Using Quantum ESPRESSO 7.5 with PBEsol, the density of states near the Fermi level and surface energy were calculated for 18 films with (001) faces, and the table below gives the values.

| crystal | crystal structure | film | DOS within 0.2 eV of the Fermi level (states/eV per atom) | surface energy (J/m²) |
|---|---|---|---|---|
| Ru(001) | fcc | 5.6 Å | 1.68 | 3.5 |
| ZrN(001) | rock salt | 13.7 Å | 0.30 | 1.6 |
| Ni3Se4(001) | C2/m | 10.5 Å | 0.68 | 1.0 |
| Al4Cu(001) | Immm | 14.0 Å | 0.43 | 1.0 |
| LaMg2Ni(001) | Cmcm | 16.5 Å | 0.56 | 1.0 |
| Li4RhH4(001) | I4/m | 8.1 Å | 0.18 | 0.7 |
| ZrTi4N5(001) | I4/m | 6.5 Å | 0.44 | 1.4 |
| Cu2AuSn(001) | Cmcm | 8.8 Å | 0.32 | 1.0 |
| FeCo3(001) | C2/c | 4.0 Å | 1.30 | 2.5 |
| Co(001) | fcc | 20.8 Å | 1.13 | 3.0 |
| Zn2Al3(001) | C2/m | 17.9 Å | 0.34 | 1.1 |
| V(001) | bcc | 10.4 Å | 1.42 | 2.7 |
| RuO2(001) | Pa-3 | 9.6 Å | 0.46 | 1.8 |
| TiCu(001) | P4/nmm | 17.5 Å | 0.93 | 2.7 |
| NbWSi4(001) | I4_1/amd | 16.0 Å | 0.38 | 2.4 |
| FeCo2(001) | I4/mmm | 10.6 Å | 1.29 | 3.1 |
| CoPtSiGe(001) | P2_1 | 16.5 Å | 0.39 | 1.1 |
| HfNbN2(001) | Pmmn | 15.8 Å | 0.34 | 2.5 |

In most cases, a crystal with a higher surface energy also has a higher density of states near the Fermi level. An exception to the tendency is found in HfNbN2(001) and Ni3Se4(001), where the surface energy is higher for HfNbN2(001) (2.5 J/m² versus 1.0 J/m²) while the density of states near the Fermi level of HfNbN2(001) is lower (0.34 states/eV per atom versus 0.68 states/eV per atom). Of all the entries, Ru(001) reaches the highest surface energy and Li4RhH4(001) the lowest surface energy, at 3.5 J/m² and 0.7 J/m² respectively.